Table of minimum direct gap and ionisation energy for films that contain magnesium

The minimum direct gap and ionisation energy given here for 14 films that contain magnesium were calculated, with r2SCAN as the method and the unnamed code as the code.

```
crystal	crystal structure	film	minimum direct gap (eV)	ionisation energy (eV)
MgWO4(010)	P2/c	5.8 Å	4.427	7.45
Mg2Zn2SeS3(11-20)	P3m1	7.9 Å	3.170	6.23
MgZnSe2(11-20)	P3m1	8.3 Å	2.983	6.30
Mg2TeS(10-10)	–	7 Å, S at the surface	2.042	5.62
Mg3Zn2O5(001)	Immm	22.7 Å	1.911	5.93
Mg2ZnO3(11-20)	P-3m1	6.0 Å	1.874	4.96
MgZnHgTe3(11-20)	P3m1	6.7 Å	1.860	5.46
MgNiO3(0001)	R-3	9.0 Å	1.792	8.06
BaMg2As2(11-20)	P-3m1	8.9 Å	1.710	4.18
MgCd2O3(11-20)	P3m1	5.2 Å	1.645	5.59
MgHgTe2(11-20)	R3m	6.9 Å	1.611	5.47
MgS2(11-20)	R-3m	10.0 Å	1.581	5.19
MgCdO2(10-10)	R-3m	5.4 Å	0.657	4.09
Mg2TaN3(010)	C2/m	13.9 Å	0.567	4.66
```

- The minimum direct gap and the ionisation energy broadly follow each other in this table: where one is larger, the other is mostly higher.
- Compare Mg2TeS(10-10) and MgNiO3(0001): Mg2TeS(10-10) has a larger minimum direct gap, 2.042 eV against 1.792 eV, and still its ionisation energy of 5.62 eV is lower than the 8.06 eV of MgNiO3(0001).
- Of all entries, MgNiO3(0001) has the highest ionisation energy (8.06 eV), while MgCdO2(10-10) has the lowest (4.09 eV).